Below are 12 crystals that contain tin. Their minimum direct gap and volume per atom were computed at the vdW-DF-cx level with VASP. The calculations do not produce the mean atomic mass. That value is fixed by the composition of each crystal.

```json
[
  {"crystal": "GeSnO3", "structure": "cubic perovskite", "minimum direct gap (eV)": 2.4, "mean atomic mass (u)": 48, "volume per atom (Å³)": 12.975},
  {"crystal": "HfSnO4", "structure": "P-4m2", "minimum direct gap (eV)": 2.0, "mean atomic mass (u)": 60, "volume per atom (Å³)": 11.252},
  {"crystal": "TaInSn2O6", "structure": "P4/mmm", "minimum direct gap (eV)": 1.8, "mean atomic mass (u)": 63, "volume per atom (Å³)": 13.672},
  {"crystal": "SnO2", "structure": "Pbcn", "minimum direct gap (eV)": 1.2, "mean atomic mass (u)": 50, "volume per atom (Å³)": 12.021},
  {"crystal": "SnSeS", "structure": "P3m1", "minimum direct gap (eV)": 1.2, "mean atomic mass (u)": 77, "volume per atom (Å³)": 24.153},
  {"crystal": "Si2GeSn3N8", "structure": "Cm", "minimum direct gap (eV)": 1.1, "mean atomic mass (u)": 43, "volume per atom (Å³)": 11.159},
  {"crystal": "SnSe2", "structure": "CdI2 type", "minimum direct gap (eV)": 0.8, "mean atomic mass (u)": 92, "volume per atom (Å³)": 25.678},
  {"crystal": "SnC", "structure": "zinc blende", "minimum direct gap (eV)": 0.7, "mean atomic mass (u)": 65, "volume per atom (Å³)": 16.085},
  {"crystal": "SiSn", "structure": "zinc blende", "minimum direct gap (eV)": 0.6, "mean atomic mass (u)": 73, "volume per atom (Å³)": 27.387},
  {"crystal": "Si5Ge6Sn", "structure": "Cm", "minimum direct gap (eV)": 0.2, "mean atomic mass (u)": 58, "volume per atom (Å³)": 22.827},
  {"crystal": "Si3Ge5Sn2", "structure": "Imm2", "minimum direct gap (eV)": 0.2, "mean atomic mass (u)": 68, "volume per atom (Å³)": 24.364},
  {"crystal": "SiSn", "structure": "wurtzite", "minimum direct gap (eV)": 0.2, "mean atomic mass (u)": 73, "volume per atom (Å³)": 27.340}
]
```

Consider only the 4 crystals that contain oxygen. Their mean minimum direct gap comes to 1.9 eV. The remaining crystals give a mean of 0.6 eV. There is a general trend between the minimum direct gap and the volume per atom. It is not strict, but a larger minimum direct gap mostly means a smaller volume per atom. An exception to the trend: GeSnO3 has a larger minimum direct gap than Si2GeSn3N8 (2.4 eV against 1.1 eV), but a larger volume per atom (12.975 Å³ against 11.159 Å³).